We report the minimum direct gap and formation energy of 14 crystals of space group Fm-3m. Every value results from a calculation with rSCAN in VASP 6.6.1.

| crystal | minimum direct gap (eV) | formation energy (eV/atom) |
|---|---|---|
| BaSrHf2O6 | 4.256 | -3.742 |
| BaSrZr2O6 | 3.783 | -3.625 |
| NaLaHf2O6 | 3.326 | -3.531 |
| BaSrTi2O6 | 2.172 | -3.456 |
| NaLaZr2O6 | 3.122 | -3.394 |
| Ca2ZrSnO6 | 4.532 | -2.941 |
| Rb2TaNbO6 | 2.048 | -2.737 |
| Rb2NbVO6 | 0.817 | -2.395 |
| Rb2NbSbO6 | 2.512 | -2.168 |
| Ba2NaIO6 | 3.274 | -2.095 |
| Rb2NbBiO6 | 0.481 | -1.919 |
| Ba2NaBrO6 | 1.422 | -1.623 |
| Ba2NaClO6 | 1.428 | -1.448 |
| NaTlCl3 | 1.682 | -1.204 |

With -1.204 eV/atom, NaTlCl3 reaches the highest formation energy of the set. BaSrHf2O6 marks the other end with -3.742 eV/atom. A higher formation energy mostly goes with a smaller minimum direct gap in this set. Ca2ZrSnO6 and NaLaHf2O6 illustrate a departure: the formation energy is -2.941 eV/atom for Ca2ZrSnO6 and -3.531 eV/atom for NaLaHf2O6, but the minimum direct gap of Ca2ZrSnO6 (4.532 eV) is larger than that of NaLaHf2O6 (3.326 eV). In the series BaSrTi2O6 -3.456 eV/atom, BaSrZr2O6 -3.625 eV/atom, BaSrHf2O6 -3.742 eV/atom, one element moves down its group of the periodic table, and the formation energy decreases with every step.

The results do not establish that every crystal here can be made, and some are known only from calculations.